For 9 films with (101) faces, I computed the density of states near the Fermi level and work function with VASP at the optB86b-vdW level, and the results are collected in the following table. All structures had first been relaxed using PBEsol.

```
crystal         crystal structure                     film  DOS within 0.2 eV of the Fermi level (states/eV per atom)  work function (eV)
Th2Al(101)                      –  11 Å, Th at the surface                                                        1.3                 3.4
Th8La2Al5(101)                  –  11 Å, La at the surface                                                        1.2                 3.1
Fe2B(101)                  I4/mcm                    6.4 Å                                                        0.9                 4.5
NbRh(101)                       –  11 Å, Nb at the surface                                                        0.7                 4.5
Re2Si(101)                 I4/mmm                   11.1 Å                                                        0.7                 4.6
Ta2Nb3Rh5(101)                  –  11 Å, Ta at the surface                                                        0.7                 4.7
LaCo2As2(101)              I4/mmm                   11.2 Å                                                        0.6                 4.6
CuO(101)                 P4_2/mmc                   10.1 Å                                                        0.6                 5.6
ZrGeSb(101)                P4/nmm                   13.8 Å                                                        0.4                 4.7
```

CuO(101) has the largest work function in the table, at 5.6 eV, while Th8La2Al5(101) has the smallest, at 3.1 eV. A larger work function usually goes with a lower density of states near the Fermi level in this table. Compared with LaCo2As2(101), Ta2Nb3Rh5(101) has a larger work function, 4.7 eV against 4.6 eV. Its density of states near the Fermi level, however, is higher: 0.7 states/eV per atom for Ta2Nb3Rh5(101) and 0.6 states/eV per atom for LaCo2As2(101).